## Calculated ionisation energy, electron affinity, surface energy and minimum direct gap for films that contain hydrogen

The table gives calculated values of the ionisation energy, electron affinity, surface energy and minimum direct gap for 6 films that contain hydrogen. The calculations were done in SIESTA 5.4.2 with PBE.

| crystal | crystal structure | film | ionisation energy (eV) | electron affinity (eV) | surface energy (J/m²) | minimum direct gap (eV) |
|---|---|---|---|---|---|---|
| RbKH2(11-20) | R-3m | 6.2 Å | 2.87 | 0.73 | 0.323 | 2.3 |
| LaH2F(11-20) | P6/mmm | 4.1 Å | 4.75 | 1.48 | 0.472 | 3.3 |
| BaHCl(100) | P4/nmm | 11.1 Å | 4.47 | 0.56 | 0.486 | 4.0 |
| CaH2(010) | Pnma | 3.5 Å | 5.38 | 1.70 | 0.568 | 3.8 |
| Sr2PH(11-20) | P3m1 | 8.8 Å | 2.80 | 1.31 | 0.611 | 1.5 |
| LiH(110) | rock salt | 5.6 Å | 4.32 | 0.93 | 0.789 | 3.4 |

Of the crystals in the table, BaHCl(100) has the largest minimum direct gap, at 4.0 eV, and Sr2PH(11-20) has the smallest minimum direct gap, at 1.5 eV. As a rough trend, the minimum direct gap is larger for crystals whose ionisation energy is higher. LaH2F(11-20) and BaHCl(100) go against this tendency. LaH2F(11-20) has the higher ionisation energy of the two (4.75 eV against 4.47 eV), but its minimum direct gap (3.3 eV) is smaller than that of BaHCl(100) (4.0 eV).